Minimum direct gap and effective electron mass of crystals of three elements

The table lists minimum direct gap and effective electron mass for 14 crystals of three elements, calculated with r2SCAN in GPAW 26.7.0. Mean atomic masses are taken from the formulas, not from the calculations.

| crystal | structure | minimum direct gap (eV) | electron mass (mₑ) | mean atomic mass (u) |
|---|---|---|---|---|
| Tl3BiSe3 | R3m | 1.21 | 0.378 | 151 |
| Cd4Te3Se | P3m1 | 0.81 | 0.097 | 114 |
| Cs3AgS | P6_3/mmc | 1.96 | 0.577 | 108 |
| Cd3TeSe2 | Cmc2_1 | 0.71 | 0.090 | 104 |
| KSnSb | P6_3mc | 0.60 | 0.096 | 93 |
| SrIn2Se4 | Cccm | 2.30 | 0.231 | 90 |
| Cu2SiSe3 | Cc | 0.68 | 0.120 | 65 |
| YInN2 | C2/m | 1.84 | 0.191 | 58 |
| TaVO5 | Pnma | 2.54 | 0.730 | 45 |
| Si3Sn3N8 | R3 | 2.01 | 0.250 | 39 |
| V2Zn2O7 | C2/m | 2.51 | 1.447 | 31 |
| Li3NbS4 | P-43m | 3.40 | 1.894 | 30 |
| Sr2FeH6 | Fm-3m | 1.88 | 1.177 | 26 |
| TiSi3O8 | P3 | 4.88 | 4.686 | 22 |

Minimum direct gap ranges from 0.60 eV for KSnSb to 4.88 eV for TiSi3O8. Minimum direct gap and effective electron mass tend to rise together: where minimum direct gap is larger, effective electron mass is mostly larger. Compare SrIn2Se4 and Sr2FeH6: minimum direct gap 2.30 eV against 1.88 eV, effective electron mass 0.231 mₑ against 1.177 mₑ. Here the larger minimum direct gap comes with an effective electron mass that is smaller.